## Density, lattice parameter a and formation energy in a set of crystals of space group Pnma that contain tellurium

Here we have calculated the density, lattice parameter a and formation energy for 6 crystals of space group Pnma that contain tellurium, using PET-MAD-S 1.6 as the method and UPET 0.3.1 as the program, and collected the results in a table. We should keep in mind that the mean atomic mass is fixed by the formula and is therefore not a calculated result.

| crystal | density (g/cm³) | mean atomic mass (u) | a (Å) | formation energy (eV/atom) |
|---|---|---|---|---|
| CaZrTe3 | 5.464 | 102.8 | 7.93 | −1.32 |
| CaHfTe3 | 6.440 | 120.3 | 7.88 | −1.27 |
| Cs2Te | 4.144 | 131.1 | 9.43 | −1.25 |
| ZrTe | 7.310 | 109.4 | 7.41 | −1.05 |
| KTlTe | 5.415 | 123.7 | 7.75 | −0.85 |
| RbTlTe | 5.451 | 139.1 | 8.28 | −0.85 |

As a rule of thumb for this table, a higher formation energy mostly comes with a higher mean atomic mass, even if not every pair of crystals follows it. We should not expect the rule to hold for every pair. For ZrTe and CaHfTe3, the formation energy values are −1.05 eV/atom and −1.27 eV/atom, so ZrTe has the higher one, but the mean atomic mass values are 109.4 u and 120.3 u, and the mean atomic mass of ZrTe is lower.